Below are 16 rhodium vacancies with their outward shift of the neighbours and maximum shift of a host atom. The values come from calculations with PBEsol, run in VASP 6.6.1.

<table>
<tr><th>crystal</th><th>crystal structure</th><th>defect</th><th>mean outward shift of neighbours (Å)</th><th>max. shift of a host atom (Å)</th></tr>
<tr><td>Rh2P</td><td>antifluorite</td><td>Rh vacancy, cell of 23 atoms</td><td>0.0</td><td>0.078</td></tr>
<tr><td>Al2RhRu</td><td>P4/mmm</td><td>Rh vacancy, cell of 31 atoms</td><td>0.0</td><td>0.034</td></tr>
<tr><td>LiRh</td><td>WC type</td><td>Rh vacancy, cell of 35 atoms</td><td>0.0</td><td>0.051</td></tr>
<tr><td>Al5Rh4Ir</td><td>P4/m</td><td>Rh vacancy, cell of 29 atoms</td><td>-0.1</td><td>0.111</td></tr>
<tr><td>RhF3</td><td>R-3c</td><td>Rh vacancy, cell of 31 atoms</td><td>0.1</td><td>0.127</td></tr>
<tr><td>NdRh2Si2</td><td>I4/mmm</td><td>Rh vacancy, cell of 24 atoms</td><td>-0.2</td><td>0.189</td></tr>
<tr><td>RhIr3</td><td>I4/mmm</td><td>Rh vacancy, cell of 31 atoms</td><td>0.0</td><td>0.025</td></tr>
<tr><td>CuRh2Se4</td><td>spinel</td><td>Rh vacancy, cell of 27 atoms</td><td>0.0</td><td>0.210</td></tr>
<tr><td>YRh2</td><td>cubic Laves</td><td>Rh vacancy, cell of 23 atoms</td><td>0.0</td><td>0.027</td></tr>
<tr><td>RhO2</td><td>P4_2/mnm</td><td>Rh vacancy, cell of 23 atoms</td><td>0.1</td><td>0.105</td></tr>
<tr><td>PtRh5B6</td><td>R32</td><td>Rh vacancy (site 1 of 2), cell of 23 atoms</td><td>0.0</td><td>0.101</td></tr>
<tr><td>Al3Rh</td><td>Cu3Au type</td><td>Rh vacancy, cell of 31 atoms</td><td>0.0</td><td>0.024</td></tr>
<tr><td>LiAl2Rh</td><td>Heusler</td><td>Rh vacancy, cell of 31 atoms</td><td>0.0</td><td>0.042</td></tr>
<tr><td>TiRh3</td><td>Cu3Au type</td><td>Rh vacancy, cell of 31 atoms</td><td>0.0</td><td>0.020</td></tr>
<tr><td>Rh2Bi</td><td>antifluorite</td><td>Rh vacancy, cell of 23 atoms</td><td>-0.1</td><td>0.090</td></tr>
<tr><td>MnRh2O4</td><td>spinel</td><td>Rh vacancy, cell of 27 atoms</td><td>0.2</td><td>0.237</td></tr>
</table>

Knowing the maximum shift of a host atom of a crystal here says little about its outward shift of the neighbours. The maximum shift of a host atom is largest for the Rh vacancy in MnRh2O4 (0.237 Å) and smallest for the Rh vacancy in TiRh3 (0.020 Å).